For 7 crystals that contain phosphorus, the table gives the density and volume per atom as calculated with PET-MAD-S 1.6 in UPET. The mean atomic mass is not a result of the calculations but follows directly from the formula.

\begin{tabular}{lrrr}
\hline
crystal & mean atomic mass (u) & density (g/cm³) & volume per atom (Å³) \\
\hline
LiAlPBr (P6\_3mc) & 36.2 & 2.429 & 24.743 \\
B6P (R-3m) & 13.7 & 2.605 & 8.727 \\
Al2AsP (F-43m) & 40.0 & 3.058 & 21.703 \\
AlGaIn4P6 (Cm) & 61.8 & 4.310 & 23.819 \\
GaInAsP (P3m1) & 72.6 & 4.965 & 24.284 \\
In5Sb3PN (R3m) & 98.4 & 5.676 & 28.799 \\
Ni6Ge2P (P-62m) & 58.7 & 8.461 & 11.522 \\
\hline
\end{tabular}

The highest density in the table belongs to Ni6Ge2P, the lowest density to LiAlPBr. Crystals with a higher mean atomic mass tend to have a higher density as well, though not without exception. GaInAsP and Ni6Ge2P depart from this pattern. The mean atomic mass is higher for GaInAsP (72.6 u) than for Ni6Ge2P (58.7 u), yet the density of GaInAsP, at 4.965 g/cm³, is lower than the 8.461 g/cm³ found for Ni6Ge2P. The lower density of GaInAsP despite its heavier atoms follows from its volume per atom, 24.284 Å³, compared with 11.522 Å³ for Ni6Ge2P. The mean density is 3.266 g/cm³ for the 3 crystals that contain aluminium and 5.427 g/cm³ for the others.